The table below holds density of states near the Fermi level, maximum zone-centre phonon frequency without LO shift and minimum optical phonon frequency for 6 crystals of three elements. All values were calculated with PBEsol using Quantum ESPRESSO 7.5.

| crystal | structure | DOS within 0.2 eV of the Fermi level (states/eV per atom) | max. phonon at Γ, no LO shift (cm⁻¹) | min. optical phonon at Γ (cm⁻¹) |
|---|---|---|---|---|
| CaCuH3 | cubic perovskite | 0.04 | 1212.99 | 153.87 |
| MgSc2Tl | Heusler | 1.01 | 250.55 | 128.80 |
| ZrRu3C | Pm-3m | 0.29 | 545.62 | 164.31 |
| Al4CuRh5 | P4/mmm | 0.31 | 405.97 | 76.24 |
| MnFe2Co | P3m1 | 1.31 | 331.18 | 157.12 |
| Mg2AuN | R3m | 0.13 | 515.35 | 80.69 |

Where the maximum zone-centre phonon frequency without LO shift is higher, the density of states near the Fermi level is mostly lower. Counterexample: maximum zone-centre phonon frequency without LO shift of ZrRu3C is higher than that of Mg2AuN (545.62 cm⁻¹, 515.35 cm⁻¹), yet the density of states near the Fermi level of ZrRu3C is higher (0.29 states/eV per atom, 0.13 states/eV per atom). MnFe2Co has the highest density of states near the Fermi level in the table, 1.31 states/eV per atom. CaCuH3 has the lowest, 0.04 states/eV per atom.